This table gives calculated change in volume per atom, substitution energy and distance to the site's neighbours for 12 point defects in crystals that contain vanadium. All values come from SevenNet-l3i5 calculations that we run in SevenNet.

| crystal | crystal structure | defect | change in volume (%) | substitution energy (eV) | mean distance to neighbours (Å) |
|---|---|---|---|---|---|
| V2AlC | P6_3/mmc | In-doped, cell of 32 atoms | 1.474 | 0.71 | 2.872 |
| MgVAs2 | P6_3/mmc | Ag-doped, cell of 32 atoms | 0.851 | 0.86 | 2.784 |
| V | bcc | Hf-doped, cell of 32 atoms | 1.930 | 0.48 | 2.720 |
| VRh | P4/mmm | W-doped, cell of 32 atoms | 0.563 | 0.34 | 2.705 |
| V3Co | Pm-3n | Ni-doped, cell of 32 atoms | 0.028 | 0.09 | 2.605 |
| TiVSi4 | P2_1/m | Cr-doped, cell of 24 atoms | -0.670 | 0.54 | 2.567 |
| VMoB4 | Pmmm | W-doped, cell of 24 atoms | 1.483 | 1.74 | 2.414 |
| VFeB2 | Amm2 | Pt-doped, cell of 28 atoms | 2.167 | 1.59 | 2.279 |
| TaVC2 | R-3m | Ti-doped, cell of 28 atoms | -0.847 | -0.94 | 2.168 |
| VSiC2 | P3m1 | Ga-doped, cell of 36 atoms | 1.067 | 1.20 | 2.026 |
| V3Al3N8 | R3 | Ga-doped, cell of 28 atoms | 0.837 | 2.06 | 1.947 |
| V2H | C2/m | Cr-doped, cell of 36 atoms | -0.709 | 0.07 | 1.766 |

Pt-doped VFeB2 has the largest change in volume per atom in the table (2.167 %), and Ti-doped TaVC2 has the smallest change in volume per atom (-0.847 %). The substitution energy and the change in volume per atom mostly rise together: a higher substitution energy usually comes with a larger change in volume per atom. Ga-doped V3Al3N8 does not follow this trend. Its substitution energy is higher than that of Hf-doped V (2.06 eV against 0.48 eV), but its change in volume per atom is smaller (0.837 % against 1.930 %).

I treat the defects as neutral and give their energies for atoms exchanged with the pure elements.